Calculations with rev-vdW-DF2 in Quantum ESPRESSO yield the volume per atom and minimum direct gap for 8 crystals that contain germanium. These values make up the table. The formula alone fixes the mean atomic mass listed in the table.

```
crystal,structure,mean atomic mass (u),volume per atom (Å³),minimum direct gap (eV)
GeSiO3,R-3,29.74,12.4,3.7
Ge2SeS,P2_1/m,64.07,22.2,1.1
InGe2SbS5,P3m1,60.24,21.8,0.7
Ge3SnAsS2Cl,Pm,63.89,23.6,0.6
Ge4TeSe3,P2_1/m,81.88,24.7,0.5
InGeTe3,R-3,114.05,31.8,0.5
GeBi4Te6S,P-3m1,142.18,32.3,0.4
HfGeTe4,Cmc2_1,126.92,29.5,0.3
```

Of all crystals in the table, GeBi4Te6S has the largest volume per atom, at 32.3 Å³. The smallest volume per atom belongs to GeSiO3, at 12.4 Å³. Crystals with a higher mean atomic mass tend to have a larger volume per atom as well. Compare Ge2SeS with Ge3SnAsS2Cl. The mean atomic mass is 64.07 u for Ge2SeS and 63.89 u for Ge3SnAsS2Cl. The volume per atom, however, is 22.2 Å³ for Ge2SeS and 23.6 Å³ for Ge3SnAsS2Cl, so it is smaller for Ge2SeS. A calculation of this kind does not prove that a crystal can be made. Some of the crystals here exist only on paper.